For this exercise we took 9 crystals that contain tellurium and calculated their minimum direct gaps with HSEsol, using VASP 6.6.1. The results are in the table. The structures used here came from an earlier relaxation with PBEsol. The column with the mean atomic mass was taken from the formulas, not from the calculations.

| crystal | structure | mean atomic mass (u) | minimum direct gap (eV) |
|---|---|---|---|
| Mg4TeSe3 | Cm | 58 | 2.836 |
| Sc2GeTe2Se2 | Imm2 | 82 | 0.918 |
| Zn3Te2Se | P3m1 | 88 | 1.454 |
| ZnTe | wurtzite | 96 | 2.165 |
| ZnTe | P6_3mc | 96 | 2.156 |
| Ge2SnTe3 | P-3m1 | 108 | 0.312 |
| Cd2HgTe3 | P3m1 | 135 | 0.706 |
| HgPbTeSe | R3m | 154 | 0.768 |
| Bi2Te3 | C2/c | 160 | 0.720 |

Of all the crystals, Mg4TeSe3 had the largest minimum direct gap (2.836 eV), while Ge2SnTe3 had the smallest (0.312 eV). The mean atomic mass and the minimum direct gap tended to move in opposite directions. Crystals whose mean atomic mass was higher mostly had a minimum direct gap that was smaller. The trend did not hold for every pair. ZnTe (wurtzite) had the higher mean atomic mass (96 u against 82 u), yet its minimum direct gap (2.165 eV) was larger than that of Sc2GeTe2Se2 (0.918 eV). We split the table into two groups. The 3 crystals that contain zinc had a mean minimum direct gap of 1.925 eV, and the rest had a mean of 1.043 eV.